### Bulk modulus, Debye temperature and shear modulus for crystals that contain phosphorus

This data set lists the bulk modulus, Debye temperature and shear modulus of 6 crystals that contain phosphorus. All values were calculated with GAM in VASP 6.6.1.

| crystal | bulk modulus (GPa) | elastic Debye temperature (K) | shear modulus (GPa) |
|---|---|---|---|
| Sr2Au2AsP (P-6m2) | 49.7 | 222.3 | 28.7 |
| GaP (rock salt) | 72.1 | 328.5 | 31.6 |
| ScP (rock salt) | 91.8 | 528.9 | 61.4 |
| TiP (rock salt) | 130.6 | 564.0 | 77.9 |
| AgPN2 (I-42d) | 169.0 | 558.6 | 87.0 |
| IrGeP (Pmn2_1) | 148.1 | 429.7 | 111.0 |

In most cases, the entries with a higher bulk modulus are also those with a higher Debye temperature. One counter-example is AgPN2, whose bulk modulus of 169.0 GPa is higher than the 130.6 GPa of TiP. Even so, its Debye temperature is lower, at 558.6 K compared with 564.0 K. Across the set, Debye temperature ranges from 222.3 K for Sr2Au2AsP to 564.0 K for TiP.